**The degree of spin polarisation near the Fermi level, maximum atomic spin moment, Fermi velocity and density of states near the Fermi level of crystals that contain manganese**

Listed here are 21 crystals that contain manganese with their degree of spin polarisation near the Fermi level, maximum atomic spin moment, Fermi velocity and density of states near the Fermi level, all calculated with MS2 using VASP. Before these calculations, the crystal structures were relaxed with PBEsol.

| crystal | structure | degree of spin polarisation (%) | max. spin moment of an atom (μB) | mean Fermi velocity (×10⁵ m/s) | DOS within 0.2 eV of the Fermi level (states/eV per atom) |
|---|---|---|---|---|---|
| MnFe3 | P2/m | 27 | 2.160 | 4.1 | 0.7 |
| MnPd2As | Heusler | 5 | 4.025 | 5.9 | 0.4 |
| MnCoNiPt | Pmmm | 27 | 3.424 | 3.5 | 0.8 |
| Mn3Sn | I4/mmm | 70 | 3.406 | 3.4 | 0.5 |
| MnWSeS | P3m1 | 3 | 3.607 | 4.4 | 0.6 |
| MnGa2Ir | P4/mmm | 16 | 2.524 | 6.0 | 0.4 |
| MnBiSeS | P3m1 | 17 | 3.137 | 4.5 | 0.7 |
| Mn2NCl | P3m1 | 20 | 3.300 | 2.1 | 0.2 |
| MnAs | NiAs type | 38 | 2.840 | 4.3 | 0.5 |
| MnAs | P6_3/mmc | 4 | 3.652 | 4.4 | 0.6 |
| MnAs | zinc blende | 8 | 3.769 | 5.4 | 0.6 |
| MnCrSeS | P3m1 | 91 | 3.978 | 2.7 | 0.3 |
| MnPd2Sb | Heusler | 8 | 4.075 | 6.1 | 0.4 |
| MnTe | NiAs type | 5 | 3.846 | 5.0 | 0.5 |
| MnGa2Co | P4/mmm | 11 | 2.390 | 4.8 | 0.4 |
| MnFe | CsCl type | 81 | 2.640 | 4.1 | 0.8 |
| MnGa2Cu | P4/mmm | 21 | 2.481 | 5.8 | 0.3 |
| MnGa2Ru | P4/mmm | 24 | 2.712 | 4.4 | 0.4 |
| MnMoSeS | P3m1 | 16 | 1.557 | 4.0 | 0.6 |
| LiMnPd2 | Heusler | 1 | 3.984 | 8.0 | 0.2 |
| MnCoPb | half-Heusler | 65 | 3.862 | 2.9 | 1.1 |

Crystals with a higher degree of spin polarisation near the Fermi level tend to have a lower Fermi velocity. MnGa2Ir is an exception: its degree of spin polarisation near the Fermi level is higher than that of MnWSeS (16 % against 3 %), yet its Fermi velocity is higher (6.0 ×10⁵ m/s against 4.4 ×10⁵ m/s). The highest degree of spin polarisation near the Fermi level in the table belongs to MnCrSeS, at 91 %, and the lowest to LiMnPd2, at 1 %.